In this round I calculated net spin moments per atom for 8 crystals of space group P2/m using the unnamed code with r2SCAN, and I list the values here. The crystal structures used here had already been relaxed with PBEsol before I ran these calculations. The mean atomic mass column is taken from the formulas and not from any of the runs.

```json
[
  {"crystal": "VCuBr2F", "net moment per atom (μB)": 0.000, "mean atomic mass (u)": 59},
  {"crystal": "MgCoPt2O4", "net moment per atom (μB)": 0.082, "mean atomic mass (u)": 67},
  {"crystal": "La2Fe3Ru3Si4", "net moment per atom (μB)": 0.439, "mean atomic mass (u)": 72},
  {"crystal": "ErNbMo2", "net moment per atom (μB)": 0.773, "mean atomic mass (u)": 113},
  {"crystal": "Fe3Ag4Pd3Pt2", "net moment per atom (μB)": 0.976, "mean atomic mass (u)": 109},
  {"crystal": "Cr3RuAs4", "net moment per atom (μB)": 1.046, "mean atomic mass (u)": 70},
  {"crystal": "Co3Ni4Pt", "net moment per atom (μB)": 1.114, "mean atomic mass (u)": 76},
  {"crystal": "Mn3Co2Ni7", "net moment per atom (μB)": 1.543, "mean atomic mass (u)": 58}
]
```

As far as these results go, there is no clear link between net spin moment per atom and mean atomic mass. The net spin moment per atom ranges from 0.000 μB for VCuBr2F to 1.543 μB for Mn3Co2Ni7.